### Calculated mean nearest-neighbour distance and density for crystals that contain tin

Below are mean nearest-neighbour distance and density for 9 crystals that contain tin. They come from calculations with optB88-vdW, carried out in SIESTA. The mean atomic mass is not a calculated result. It follows directly from the formula.

```
crystal       structure  mean nearest-neighbour distance (Å)  density (g/cm³)  mean atomic mass (u)
SnS2             P6_3mc                               2.6374            4.305                    61
CaMgSn2          P4/mmm                               3.2865            4.819                    75
SnPb3I8            P3m1                               3.2698            5.706                   146
HfSnSe4            P2/m                               2.7164            6.345                   102
SnS                Imm2                               2.9349            4.868                    75
SnCO4                C2                               1.6756            4.934                    32
Sn4Se3S5             Pm                               2.6805            4.812                    73
CdCuSn2O4          P4mm                               2.1697            5.912                    60
Zn2CdGeSn2O8       C2/m                               2.0859            6.051                    49
```

Across these crystals, the mean nearest-neighbour distance does not follow the density in any obvious way. SnS and SnCO4 are almost equal in density, at 4.868 g/cm³ and 4.934 g/cm³, but clearly apart in mean nearest-neighbour distance, at 2.9349 Å and 1.6756 Å.